A computational survey of band gaps in crystals of space group Cmmm

Using VASP at the AM05 level, I obtained the band gaps for 8 crystals of space group Cmmm, as tabulated below. For the crystal structures, I relied on a prior relaxation performed with PBEsol. Note on the mass column: these values follow from the formulas and were not computed.

| crystal | mean atomic mass (u) | band gap (eV) |
|---|---|---|
| SrYCoO4 | 42.8 | 0.000 |
| TiSi | 38.0 | 0.000 |
| Cs2Ge2BrCl5 | 66.8 | 0.500 |
| Ta2O5 | 63.1 | 2.110 |
| Cs2Pb2BrCl5 | 93.7 | 1.925 |
| FeCo | 57.4 | 0.000 |
| AlFe2B2 | 32.1 | 0.000 |
| Cs2Sn2BrCl5 | 76.0 | 0.506 |

As a rule, though not without exceptions, the crystals with a higher mean atomic mass are also those whose band gap is larger. An exception is found for Cs2Sn2BrCl5 and Ta2O5: the mean atomic mass of Cs2Sn2BrCl5 is higher (76.0 u against 63.1 u), yet its band gap is smaller (0.506 eV against 2.110 eV). Down the group, the band gap grows at each step: Cs2Ge2BrCl5 0.500 eV, Cs2Sn2BrCl5 0.506 eV, Cs2Pb2BrCl5 1.925 eV.